Calculated effective electron mass and band gap of crystals that contain indium

Here we give the effective electron mass and band gap of 10 crystals that contain indium. The values come from optB88-vdW calculations in SIESTA 5.4.2. The atomic positions and cells had been relaxed with PBE before these runs. The mean atomic mass is not a calculated result. It follows from the formula.

<table>
<tr><th>crystal</th><th>structure</th><th>mean atomic mass (u)</th><th>electron mass (mₑ)</th><th>band gap (eV)</th></tr>
<tr><td>AlGaInAs3</td><td>Imm2</td><td>72.72</td><td>0.026</td><td>0.298</td></tr>
<tr><td>AlIn5P6</td><td>Pm</td><td>65.58</td><td>0.070</td><td>0.830</td></tr>
<tr><td>GaInP2</td><td>P3m1</td><td>61.62</td><td>0.067</td><td>0.576</td></tr>
<tr><td>ScIn5N6</td><td>Pmm2</td><td>58.59</td><td>0.094</td><td>0.310</td></tr>
<tr><td>AlIn4N5</td><td>R-3m</td><td>55.63</td><td>0.101</td><td>0.426</td></tr>
<tr><td>AlGa3In2P6</td><td>Pm</td><td>54.30</td><td>0.105</td><td>1.073</td></tr>
<tr><td>Y2ScInN4</td><td>Cm</td><td>49.20</td><td>0.387</td><td>0.986</td></tr>
<tr><td>Sc4In3N7</td><td>C2/m</td><td>44.45</td><td>0.898</td><td>1.413</td></tr>
<tr><td>Sc2GaInO6</td><td>R32</td><td>37.04</td><td>0.388</td><td>3.038</td></tr>
<tr><td>Zn2Al3InO8</td><td>Cm</td><td>32.47</td><td>0.293</td><td>2.270</td></tr>
</table>

The table shows a trend. When the mean atomic mass is higher, the band gap is mostly smaller. Among the departures from this tendency is AlIn5P6. Its mean atomic mass of 65.58 u exceeds the 58.59 u of ScIn5N6, whereas its band gap (0.830 eV) is larger than the 0.310 eV found for ScIn5N6. Of all crystals here, Sc2GaInO6 has the largest band gap. Its value is 3.038 eV. The smallest band gap belongs to AlGaInAs3, with 0.298 eV.